Calculations with SevenNet-0 in SevenNet provided the volume per atom, bulk modulus, shear modulus and Debye temperature of 15 crystals of space group Pmn2_1, which are listed in the table below.

| crystal | volume per atom (Å³) | bulk modulus (GPa) | shear modulus (GPa) | elastic Debye temperature (K) |
|---|---|---|---|---|
| AlCuTe2 | 28.1 | 48.17 | 15.6 | 193 |
| NaBiSeS | 25.3 | 33.50 | 12.3 | 168 |
| CoAg2GeSe4 | 24.7 | 39.75 | 11.2 | 163 |
| GaPt2Sb | 18.4 | 124.14 | 19.3 | 155 |
| Mo2AsP | 15.9 | 174.32 | 46.4 | 326 |
| PdRuSiGe | 15.0 | 150.34 | 37.8 | 287 |
| IrRuSiGe | 14.7 | 167.47 | 46.9 | 281 |
| CoPtSiGe | 14.2 | 147.39 | 33.0 | 248 |
| HfNiSi2 | 14.1 | 152.56 | 43.2 | 311 |
| CoRuSiGe | 13.5 | 154.08 | 49.6 | 350 |
| Ti2Co2SiGe | 13.4 | 174.81 | 42.9 | 364 |
| NbNF | 13.3 | 128.58 | 45.8 | 417 |
| CdCu2SiO4 | 12.4 | 96.52 | 23.8 | 301 |
| YTi2CuO6 | 11.6 | 104.50 | 42.3 | 432 |
| TaRuO4 | 11.5 | 206.88 | 58.6 | 395 |

A crystal with a higher Debye temperature usually has a smaller volume per atom, with some exceptions. The comparison of AlCuTe2 with GaPt2Sb departs from the trend: the Debye temperature is 193 K for AlCuTe2 and 155 K for GaPt2Sb, but the volume per atom is 28.1 Å³ and 18.4 Å³, so AlCuTe2 has the larger value.